Table of density, volume per atom and formation energy for crystals that contain silver

For 11 crystals that contain silver, the density, volume per atom and formation energy given here come from PBE calculations run in the unnamed code. The formula alone fixes the mean atomic mass, so this column is not a computed result.

| crystal | structure | density (g/cm³) | volume per atom (Å³) | mean atomic mass (u) | formation energy (eV/atom) |
|---|---|---|---|---|---|
| CuAgAs2Se2 | Pmn2_1 | 5.47 | 24.227 | 80 | -0.093 |
| In2Ag | I4/mcm | 7.99 | 23.389 | 113 | -0.031 |
| InAgO | P-42m | 6.27 | 21.067 | 80 | -0.240 |
| Sc2Ta2AgAu | Cm | 10.86 | 19.279 | 126 | -0.091 |
| AlAg6Bi | Pmm2 | 9.52 | 19.266 | 110 | 0.012 |
| ScAg2 | I4/mmm | 7.58 | 19.024 | 87 | -0.314 |
| In2CuAg4Pd | Pmm2 | 9.72 | 17.743 | 104 | -0.094 |
| Al3Ag | P2/c | 4.65 | 16.861 | 47 | -0.013 |
| NiAgAu2 | F-43m | 14.30 | 16.272 | 140 | 0.127 |
| Ca2AgOsO6 | Fm-3m | 5.66 | 13.921 | 47 | -1.406 |
| LiAgO | I4/mmm | 5.29 | 13.685 | 44 | -1.032 |

Among these crystals, the highest density belongs to NiAgAu2 and the lowest density to Al3Ag. A higher density generally goes with a higher mean atomic mass across these crystals. The tendency does not hold for In2CuAg4Pd and In2Ag. With a higher density (9.72 g/cm³ against 7.99 g/cm³), In2CuAg4Pd still has a lower mean atomic mass (104 u against 113 u). In2Ag has heavier atoms than In2CuAg4Pd, yet it is less dense. Its volume per atom of 23.389 Å³, against 17.743 Å³ for In2CuAg4Pd, explains this, because density is mean atomic mass divided by volume per atom. The 3 crystals that contain oxygen have a mean density of 5.74 g/cm³, the others one of 8.76 g/cm³.